Calculated distance to the site's neighbours, change in volume per atom and gap between filled and empty levels of point defects in crystals that contain silicon

We report here the distance to the site's neighbours, change in volume per atom and gap between filled and empty levels of 8 point defects in crystals that contain silicon, each calculated with r2SCAN in the unnamed code.

| crystal | crystal structure | defect | mean distance to neighbours (Å) | change in volume (%) | gap between filled and empty levels (eV) |
|---|---|---|---|---|---|
| ZnSiP2 | I-42d | Ge-doped, cell of 32 atoms | 2.322 | 0.631 | 1.55 |
| SiO2 | C2/c | Yb-doped, cell of 24 atoms | 2.065 | 12.318 | 0.24 |
| Zn2SiO4 | I-42d | In-doped, cell of 42 atoms | 2.131 | 2.389 | 0.00 |
| MgSiO3 | R-3 | Sb-doped, cell of 40 atoms | 2.074 | 4.402 | 0.77 |
| HfSiC2 | P-4m2 | B-doped, cell of 32 atoms | 2.154 | 0.944 | 0.00 |
| Si | diamond | Mo-doped, cell of 54 atoms | 2.447 | 0.589 | 0.72 |
| SiC | zinc blende | Mg-doped, cell of 54 atoms | 2.098 | 1.296 | 0.00 |
| Mg2Si | antifluorite | Sb-doped, cell of 48 atoms | 2.906 | 1.088 | 0.00 |

The change in volume per atom and the gap between filled and empty levels do not appear to be related in any systematic way here.